Each row of the table is one of 12 point defects in crystals that contain zinc, and the columns give the defect formation energy, outward shift of the neighbours and gap between filled and empty levels. These values were obtained by calculation with PBEsol in Quantum ESPRESSO.

| crystal | crystal structure | defect | defect formation energy (eV) | mean outward shift of neighbours (Å) | gap between filled and empty levels (eV) |
|---|---|---|---|---|---|
| ZnCd3S4 | Cm | S-on-Cd antisite (site 2 of 3), cell of 32 atoms | 2.8 | 0.20 | 0.94 |
| ZnBe3O4 | I-42m | Zn vacancy, +0.5% biaxial strain in the (001) plane, cell of 31 atoms | 5.1 | 0.12 | 0.30 |
| MgZn2O3 | P3m1 | Zn-on-Mg antisite (site 1 of 2), cell of 36 atoms | 2.4 | 0.01 | 1.13 |
| MgZn4CdO6 | Cm | Mg-on-Zn antisite (site 3 of 4), cell of 24 atoms | -2.4 | 0.00 | 0.77 |
| CdZnS2 | R3m | Zn-on-S antisite (next to 3 Cd and 1 Zn), cell of 28 atoms | 3.9 | -0.05 | 0.41 |
| ZnO | rock salt | O vacancy, cell of 31 atoms | 1.4 | -0.07 | 1.33 |
| ZnSe | wurtzite | Zn vacancy, cell of 35 atoms | 1.8 | -0.15 | 0.00 |
| MgZn2CdO4 | P3m1 | O vacancy (next to 4 Zn), cell of 31 atoms | 4.0 | -0.15 | 0.48 |
| Zn2SeS | Cm | S vacancy (site 1 of 3), cell of 35 atoms | 3.6 | -0.15 | 1.86 |
| Zn2HgTe2Se | I-4m2 | Zn vacancy, cell of 29 atoms | 2.0 | -0.16 | 0.00 |
| ZnS | R3m | S vacancy (site 3 of 5), cell of 39 atoms | 3.7 | -0.23 | 1.78 |
| MgZnCd2O4 | P3m1 | O vacancy (next to 4 Cd), cell of 31 atoms | 1.9 | -0.26 | 1.22 |

The largest outward shift of the neighbours belongs to the S-on-Cd antisite in ZnCd3S4 (0.20 Å), the smallest to the O vacancy in MgZnCd2O4 (-0.26 Å). The gap between filled and empty levels and the outward shift of the neighbours do not follow each other in any clear way across these crystals. The defect energies are for neutral defects, with atoms exchanged with the pure elements.